# Computed mean nearest-neighbour distance, band gap and electron affinity of films that contain nitrogen

The values of mean nearest-neighbour distance, band gap and electron affinity below were calculated, not measured. They cover 10 films that contain nitrogen and were obtained with r2SCAN in VASP 6.6.1.

| crystal | crystal structure | film | mean nearest-neighbour distance (Å) | band gap (eV) | electron affinity (eV) |
|---|---|---|---|---|---|
| CuSi2N3(110) | Cmc2_1 | 14.2 Å | 1.741 | 2.34 | 2.223 |
| AlBN2(11-20) | R3m | 5.7 Å | 1.547 | 3.17 | 2.330 |
| YScN2(010) | C2/m | 14.9 Å | 2.229 | 0.46 | 2.584 |
| Sc2AlN3(001) | C2/m | 17.7 Å | 2.085 | 1.01 | 2.646 |
| Sc3AlInN5(010) | Imm2 | 6.7 Å | 2.168 | 1.33 | 2.743 |
| AlB2N3(010) | Cc | 4.0 Å | 1.471 | 3.04 | 2.974 |
| AlGaPN(11-20) | P3m1 | 3.5 Å | 1.923 | 2.81 | 2.989 |
| GaBN2(11-20) | P3m1 | 5.7 Å | 1.555 | 2.25 | 3.104 |
| Al2PN(11-20) | P3m1 | 8.6 Å | 1.972 | 1.55 | 3.674 |
| In2AsN(100) | Pmn2_1 | 5.8 Å | 2.234 | 0.86 | 4.457 |

For the mean nearest-neighbour distance, AlB2N3(010) marks the low end of the table and In2AsN(100) the high end. On the whole, the band gap drops as the mean nearest-neighbour distance rises. AlGaPN(11-20) and GaBN2(11-20) go against the tendency. The mean nearest-neighbour distance is larger for AlGaPN(11-20), at 1.923 Å against 1.555 Å. Its band gap is still larger, at 2.81 eV against 2.25 eV.